Here we collect 6 films with (001) faces. For each, the net spin moment per atom and work function were calculated with BLYP, using SIESTA. The crystal structures used here had been relaxed beforehand with PBE.

```json
[
  {"crystal": "FeCoNi(001)", "crystal structure": "–", "film": "12 Å, Fe at the surface", "net moment per atom (μB)": 1.69, "work function (eV)": 4.41},
  {"crystal": "FeCo2Ni2Mo(001)", "crystal structure": "–", "film": "12 Å, Mo at the surface", "net moment per atom (μB)": 0.95, "work function (eV)": 4.30},
  {"crystal": "Co3Ir2(001)", "crystal structure": "Immm", "film": "19.4 Å", "net moment per atom (μB)": 1.05, "work function (eV)": 4.01},
  {"crystal": "FeCo2Ni2Ru(001)", "crystal structure": "–", "film": "12 Å, Ru at the surface", "net moment per atom (μB)": 1.37, "work function (eV)": 4.70},
  {"crystal": "FeCo2Ni2Pd(001)", "crystal structure": "–", "film": "12 Å, Pd at the surface", "net moment per atom (μB)": 1.31, "work function (eV)": 4.67},
  {"crystal": "FeB(001)", "crystal structure": "Pnma", "film": "6.0 Å", "net moment per atom (μB)": 0.92, "work function (eV)": 4.16}
]
```

FeCoNi(001) has the largest net spin moment per atom of the table, 1.69 μB. At the other end is FeB(001), with 0.92 μB. Crystals with a larger work function mostly have a larger net spin moment per atom as well, although this is a tendency rather than a strict rule. Not every pair follows this. Although FeCo2Ni2Mo(001) has a larger work function than Co3Ir2(001) (4.30 eV against 4.01 eV), its net spin moment per atom is smaller (0.95 μB against 1.05 μB).